The values of volume per atom and formation energy in the table come from revTPSS calculations in VASP 6.6.1 on 6 crystals of three elements.

| crystal | structure | volume per atom (Å³) | formation energy (eV/atom) |
|---|---|---|---|
| Si3Ge4Sn3 | R3m | 25.54 | 0.1092 |
| Cu3AsS4 | P-43m | 17.40 | 0.1042 |
| GaB3P4 | P-43m | 13.62 | -0.1630 |
| PbAs2O6 | P-31m | 12.85 | -1.3026 |
| ZrMoN2 | P4/mmm | 11.05 | -0.9722 |
| TaNbN2 | P-3m1 | 10.78 | -1.0489 |

Crystals with a higher formation energy mostly have a larger volume per atom as well. An exception is ZrMoN2, whose formation energy of -0.9722 eV/atom is higher than that of PbAs2O6 (-1.3026 eV/atom), while its volume per atom, 11.05 Å³, is smaller than that of PbAs2O6, 12.85 Å³. The table places Si3Ge4Sn3 at the top in formation energy, with 0.1092 eV/atom, and PbAs2O6 at the bottom, with -1.3026 eV/atom.